The table lists the Poisson's ratio, density, elastic constant C12 and density of states near the Fermi level of 13 crystals of two elements, calculated with r2SCAN in VASP.

| crystal | structure | Poisson's ratio | density (g/cm³) | C12 (GPa) | DOS within 0.2 eV of the Fermi level (states/eV per atom) |
|---|---|---|---|---|---|
| AuRh3 | Cu3Au type | 0.34 | 14.303 | 201.6 | 2.0 |
| Ni3Ru | Cu3Au type | 0.32 | 10.202 | 212.6 | 1.7 |
| HfCu | CsCl type | 0.43 | 12.123 | 134.5 | 1.5 |
| ThIr2 | cubic Laves | 0.34 | 18.044 | 179.1 | 0.9 |
| ThRh3 | Cu3Au type | 0.31 | 12.968 | 138.4 | 0.8 |
| TaRh | P4/mmm | 0.35 | 15.035 | 159.7 | 0.7 |
| Co3Au | Cu3Au type | 0.29 | 12.245 | 146.5 | 0.7 |
| FeNi3 | Cu3Au type | 0.29 | 8.882 | 167.7 | 0.6 |
| YPt2 | cubic Laves | 0.30 | 14.212 | 138.0 | 0.5 |
| VN | wurtzite | 0.38 | 5.089 | 166.5 | 0.5 |
| LaIn | CsCl type | 0.31 | 6.795 | 46.2 | 0.5 |
| ZrH2 | I4/mmm | 0.41 | 5.640 | 97.0 | 0.2 |
| Cd2C | antifluorite | 0.32 | 7.877 | 49.1 | 0.1 |

Between density of states near the Fermi level and Poisson's ratio, the values in the table reveal no clear connection.